Calculated density of states near the Fermi level and distance to the site's neighbours for point defects in crystals that contain molybdenum

This table holds density of states near the Fermi level and distance to the site's neighbours for 13 point defects in crystals that contain molybdenum. The values come from PBEsol calculations run in the unnamed code.

<table>
<tr><th>crystal</th><th>crystal structure</th><th>defect</th><th>DOS within 0.4 eV of the Fermi level (states/eV per atom)</th><th>mean distance to neighbours (Å)</th></tr>
<tr><td>Zr2Mo2SiC3</td><td>P6_3mc</td><td>8.33% Sc</td><td>0.372</td><td>2.290</td></tr>
<tr><td>WMo7N8</td><td>Pmm2</td><td>6.25% P</td><td>0.426</td><td>2.295</td></tr>
<tr><td>MoSn3O8</td><td>Cmmm</td><td>12.5% P</td><td>0.164</td><td>2.527</td></tr>
<tr><td>MoN</td><td>Amm2</td><td>12.5% W, −3% biaxial strain in the (10-10) plane</td><td>0.507</td><td>2.119</td></tr>
<tr><td>CrMo3N4</td><td>P-3m1</td><td>Al-doped, cell of 32 atoms</td><td>0.457</td><td>2.035</td></tr>
<tr><td>Mo5Si3</td><td>I4/mcm</td><td>10% V</td><td>0.613</td><td>2.489</td></tr>
<tr><td>HfVMo2</td><td>P2/m</td><td>12.5% Ta</td><td>1.018</td><td>2.949</td></tr>
<tr><td>TaMoN</td><td>P4/nmm</td><td>6.25% As</td><td>0.288</td><td>2.407</td></tr>
<tr><td>W4MoN5</td><td>Amm2</td><td>25% Zr</td><td>0.405</td><td>2.266</td></tr>
<tr><td>Al3Ru4Mo</td><td>I4/mmm</td><td>Ag-doped, cell of 32 atoms</td><td>0.348</td><td>2.683</td></tr>
<tr><td>TaMoN2</td><td>P-6</td><td>16.7% Nb</td><td>0.494</td><td>2.152</td></tr>
<tr><td>Co3Mo</td><td>P6_3/mmc</td><td>Mn-doped, cell of 24 atoms</td><td>1.074</td><td>2.479</td></tr>
<tr><td>TiMo3N4</td><td>P-6m2</td><td>Mn-doped, cell of 32 atoms</td><td>0.451</td><td>2.166</td></tr>
</table>

For these crystals, the distance to the site's neighbours and the density of states near the Fermi level show no evident connection. The distance to the site's neighbours ranges from 2.035 Å for Al-doped CrMo3N4 up to 2.949 Å for HfVMo2 with 12.5% Ta. The distance to the site's neighbours hardly differs between Mo5Si3 with 10% V and Mn-doped Co3Mo, at 2.489 Å and 2.479 Å, while the density of states near the Fermi level is 0.613 states/eV per atom for Mo5Si3 with 10% V and 1.074 states/eV per atom for Mn-doped Co3Mo. For the 7 crystals that contain nitrogen, the mean distance to the site's neighbours is 2.206 Å. For all other crystals it is 2.570 Å.